### Calculated volume per atom and density for crystals that contain gallium

Entries: 7 crystals that contain gallium. Columns: volume per atom and density, as calculated with PBE in the unnamed plane-wave code. The mean atomic mass is not a calculated result. It follows from the formula.

| crystal | volume per atom (Å³) | mean atomic mass (u) | density (g/cm³) |
|---|---|---|---|
| Al2GaP2 (P4/mmm) | 21.82 | 37.1 | 2.8 |
| GaCo (P6/mmm) | 14.64 | 64.3 | 7.3 |
| Ga4O (P-6m2) | 17.87 | 59.0 | 5.5 |
| Cs3Ga (P-3m1) | 85.55 | 117.1 | 2.3 |
| Ga4Sb3As (Pmm2) | 28.50 | 89.9 | 5.2 |
| YGa3As2 (P-4m2) | 23.19 | 74.7 | 5.3 |
| Ga3S2 (P6/mmm) | 20.28 | 54.7 | 4.5 |

Crystals with a higher density mostly have a smaller volume per atom. The comparison between Ga4Sb3As and Al2GaP2 breaks the pattern. The density is 5.2 g/cm³ for Ga4Sb3As and 2.8 g/cm³ for Al2GaP2, but the volume per atom of Ga4Sb3As, 28.50 Å³, is larger than the 21.82 Å³ found for Al2GaP2. The higher density of Ga4Sb3As comes entirely from heavier atoms (89.9 u on average, against 37.1 u for Al2GaP2). Its volume per atom is larger, which works the other way but not by enough. Ga3S2 and YGa3As2 give one more exception. Although the density of YGa3As2 is higher (5.3 g/cm³ compared with 4.5 g/cm³), the volume per atom of YGa3As2 is larger: 23.19 Å³ compared with 20.28 Å³ for Ga3S2. Mean atomic mass: 74.7 u for YGa3As2, 54.7 u for Ga3S2. This alone explains why YGa3As2 is the denser crystal even with more volume per atom, since density is mean atomic mass over volume per atom. Cs3Ga has the largest volume per atom (85.55 Å³), GaCo the smallest (14.64 Å³).